These 6 films that contain magnesium are listed with their minimum direct gap, electron affinity and ionisation energy, which we calculated with HSE06 in the unnamed plane-wave code. Before these calculations, the structures had been relaxed with r2SCAN.

| crystal | crystal structure | film | minimum direct gap (eV) | electron affinity (eV) | ionisation energy (eV) |
|---|---|---|---|---|---|
| MgMoN2(11-20) | P6_3/mmc | 4.3 Å | 0.515 | 3.654 | 4.15 |
| Mg2Ge(110) | antifluorite | 6.7 Å | 0.193 | 4.017 | 4.21 |
| MgZn2N2(11-20) | P-3m1 | 5.0 Å | 0.738 | 4.474 | 5.21 |
| MgZn2Cd2Te5(11-20) | R3m | 6.7 Å | 2.579 | 3.312 | 5.83 |
| Li2MgZrO4(100) | I-4m2 | 10.5 Å | 4.767 | 1.462 | 6.17 |
| MgGa2SiN4(100) | I-42m | 9.1 Å | 0.989 | 5.597 | 6.59 |

Crystals with a larger minimum direct gap tend to have a higher ionisation energy as well, though not in every case. Take MgMoN2(11-20) and Mg2Ge(110): the minimum direct gap is larger for MgMoN2(11-20) (0.515 eV against 0.193 eV), but the ionisation energy is lower (4.15 eV against 4.21 eV). Li2MgZrO4(100) has the largest minimum direct gap in the table, 4.767 eV, while Mg2Ge(110) has the smallest, 0.193 eV.